# Band gap and ionisation energy of films with (001) faces

What follows are calculated band gap and ionisation energy for 9 films with (001) faces. I did the calculations in VASP at the HSE06 level. Before these calculations I had relaxed the crystal structures with PBEsol.

| crystal | crystal structure | film | band gap (eV) | ionisation energy (eV) |
|---|---|---|---|---|
| PbSe(001) | rock salt | 9.3 Å | 1.171 | 4.680 |
| InI(001) | Cmcm | 7.0 Å | 2.337 | 5.572 |
| TeO2(001) | P4_12_12 | 9.3 Å | 3.651 | 6.124 |
| CsI(001) | rock salt | 11.4 Å | 4.905 | 6.152 |
| InAgCl2(001) | – | 9 Å, Ag at the surface | 2.961 | 6.489 |
| RbBr(001) | – | 10 Å, Rb at the surface | 5.424 | 6.690 |
| LiAlO2(001) | P4_12_12 | 7.8 Å | 5.404 | 7.478 |
| BiAsO4(001) | I4_1/a | 11.6 Å | 3.909 | 8.172 |
| Ta2O5(001) | C2/c | 10.7 Å | 3.997 | 8.929 |

I see a general trend: a higher ionisation energy usually comes with a larger band gap. Ta2O5(001) and RbBr(001) don't fit the trend. Although Ta2O5(001) has the higher ionisation energy (8.929 eV versus 6.690 eV), its band gap is smaller: 3.997 eV against 5.424 eV. BiAsO4(001) is another exception: its ionisation energy is higher than that of CsI(001) (8.172 eV against 6.152 eV), yet its band gap is smaller (3.909 eV against 4.905 eV). The band gap ranges from 1.171 eV for PbSe(001) up to 5.424 eV for RbBr(001).